Comparison of point defects in crystals that contain phosphorus by change in volume per atom and distance to the site's neighbours

The table lists the change in volume per atom and distance to the site's neighbours of 12 point defects in crystals that contain phosphorus, calculated with PBEsol in VASP.

| crystal | crystal structure | defect | change in volume (%) | mean distance to neighbours (Å) |
|---|---|---|---|---|
| MoPO5 | P4/n | 10% N | 2.625 | 1.665 |
| Al2PN | P3m1 | 11.1% Se | 1.244 | 2.410 |
| Al4Ga2As5P | P3m1 | 12.5% Hg | 0.765 | 2.584 |
| Nb2AsP | Imm2 | 20% Si | 0.642 | 2.580 |
| AlP | zinc blende | 3.7% Br | 0.562 | 2.714 |
| AlGa3P2N2 | P3m1 | Mg-doped, cell of 32 atoms | 0.229 | 2.167 |
| SrLiIn3P4 | P-43m | 8.33% Cd | 0.038 | 2.627 |
| AlIn4As3P2 | R3m | Hg-doped, cell of 30 atoms | -0.219 | 2.590 |
| In2AsP | P-4m2 | 6.25% Cd | -0.304 | 2.575 |
| GaP | I-4m2 | Zn-doped, +2.4% biaxial strain in the (001) plane, cell of 32 atoms | -0.319 | 2.358 |
| GaIn2As2P | P3m1 | Mg-doped, cell of 24 atoms | -1.159 | 2.544 |
| NbP | NiAs type | 25% O | -8.002 | 2.353 |

At the top of the change in volume per atom scale stands MoPO5 with 10% N with 2.625 %, at the bottom NbP with 25% O with -8.002 %. The distance to the site's neighbours and the change in volume per atom show no clear relation in this table. Although the distance to the site's neighbours is almost equal for the two crystals (2.358 Å for Zn-doped GaP, 2.353 Å for NbP with 25% O), they differ clearly in change in volume per atom (-0.319 % against -8.002 %).